Surface energy and mean nearest-neighbour distance of films with (10-10) faces that contain antimony

Surface energy and mean nearest-neighbour distance of 10 films with (10-10) faces that contain antimony, from PET-OMAD-S calculations in UPET.

| crystal | crystal structure | film | surface energy (J/m²) | mean nearest-neighbour distance (Å) |
|---|---|---|---|---|
| CaHgSb(10-10) | P-62m | 20.7 Å | 0.32 | 3.024 |
| PtSb(10-10) | NiAs type | 7.3 Å | 0.67 | 2.705 |
| LiSbTe2(10-10) | P-3m1 | 7.4 Å | 0.22 | 2.845 |
| NaSnSb(10-10) | P6_3mc | 3.7 Å | 0.44 | 2.864 |
| Al2Ga3InSb6(10-10) | P31m | 19.7 Å | 0.50 | 2.655 |
| GaSb(10-10) | wurtzite | 11.4 Å | 0.45 | 2.617 |
| In6Sb5P(10-10) | P-3m1 | 7.3 Å | 0.44 | 2.828 |
| PtSb2(10-10) | P-3m1 | 3.5 Å | 0.75 | 2.596 |
| CuAuSb2(10-10) | P-3m1 | 11.1 Å | 0.51 | 2.644 |
| AlSb(10-10) | wurtzite | 7.5 Å | 0.53 | 2.619 |

- Mean nearest-neighbour distance is largest for CaHgSb(10-10) (3.024 Å) and smallest for PtSb2(10-10) (2.596 Å).
- On the whole, the larger the mean nearest-neighbour distance, the lower the surface energy.
- PtSb(10-10) and GaSb(10-10) go against this. PtSb(10-10) has the larger mean nearest-neighbour distance (2.705 Å against 2.617 Å) but a higher surface energy (0.67 J/m² against 0.45 J/m²).